**Calculated values of Poisson's ratio, Young's modulus and elastic constant C12 for crystals that contain sulfur**

Here we gather the calculated Poisson's ratio, Young's modulus and elastic constant C12 of 13 crystals that contain sulfur. Every value was obtained with PBE using the unnamed plane-wave code.

```
crystal        structure  Poisson's ratio  Young's modulus (GPa)  C12 (GPa)
BaSnSO2           P4/mmm            0.233                 139.67      84.73
Ga2S3               R-3c            0.355                  72.88      76.17
RuS2                Pa-3            0.214                 296.90      58.44
Mg2ZrTiS6             R3            0.310                  82.58      55.75
Ga2HgS4            P-42m            0.280                  56.38      44.52
Zn2Cd2SeS3          P3m1            0.328                  57.33      41.50
Mg3Zn3TeSe3S2       P31m            0.326                  52.75      38.93
FeS2                Pa-3            0.163                 317.57      35.82
CuInS2          P6_3/mmc            0.384                  39.86      32.15
Ge4SeS7              R3m            0.243                  75.66      27.93
LiSbS3               R3c            0.261                  63.11      25.76
LaLu3S4            Pm-3m            0.323                 100.48      24.52
TiSn3S8             R-3m            0.246                  57.85      21.21
```

A general trend links the two properties, in that a higher Young's modulus usually comes with a lower Poisson's ratio. A counterexample is provided by Ga2S3, whose Young's modulus of 72.88 GPa is higher than the 56.38 GPa of Ga2HgS4, while its Poisson's ratio (0.355) is nevertheless higher than the 0.280 of Ga2HgS4.

Another case runs against the tendency too. The Young's modulus of LaLu3S4 is higher than that of TiSn3S8, 100.48 GPa as against 57.85 GPa, but LaLu3S4 shows a higher Poisson's ratio, 0.323 as opposed to 0.246. FeS2 stands out with a Young's modulus of 317.57 GPa, the highest in the table, while the Young's modulus of CuInS2, at 39.86 GPa, is the lowest.